The maximum atomic spin moment and gap between filled and empty levels of the 16 gallium vacancies in the following table are calculated values, obtained with PBE as implemented in Quantum ESPRESSO.

```
crystal	crystal structure	defect	max. spin moment of an atom (μB)	gap between filled and empty levels (eV)
GaIn2N3	P3m1	Ga vacancy (site 1 of 2), cell of 35 atoms	0.516	0.00
MgAlGaO4	R3m	Ga vacancy, cell of 27 atoms	0.543	0.00
Ga2InN3	P3m1	Ga vacancy (site 4 of 4), cell of 35 atoms	0.488	0.00
GaF3	R-3c	Ga vacancy, cell of 31 atoms	0.460	0.54
Al2Ga3InN6	P3m1	Ga vacancy (site 2 of 3), cell of 35 atoms	0.541	0.03
Ga2CdO4	spinel	Ga vacancy, cell of 27 atoms	0.388	0.00
GaAlN2	Pmc2_1	Ga vacancy, cell of 31 atoms	0.458	0.37
GaInO3	R32	Ga vacancy, cell of 39 atoms	0.316	0.00
GaInN2	P3m1	Ga vacancy (site 2 of 2), cell of 31 atoms	0.514	0.00
GaIn3O6	R3	Ga vacancy, cell of 39 atoms	0.364	0.00
GaInCu2O4	Pmma	Ga vacancy, cell of 31 atoms	0.240	0.00
Ga3InO6	Cm	Ga vacancy (site 3 of 3), cell of 29 atoms	0.663	0.00
GaIn3N4	P-43m	Ga vacancy, cell of 31 atoms	0.483	0.12
Al2GaInN4	P-42m	Ga vacancy, cell of 31 atoms	0.432	0.07
Ga2O3	R-3c	Ga vacancy, cell of 39 atoms	0.425	0.00
AlGa3O6	Cm	Ga vacancy (site 1 of 3), cell of 29 atoms	0.433	0.00
```

At one end of the range stands the Ga vacancy in Ga3InO6, whose maximum atomic spin moment of 0.663 μB is the largest in the table, and at the other end the Ga vacancy in GaInCu2O4, with 0.240 μB. Across these entries, the maximum atomic spin moment does not follow the gap between filled and empty levels in any recognizable way.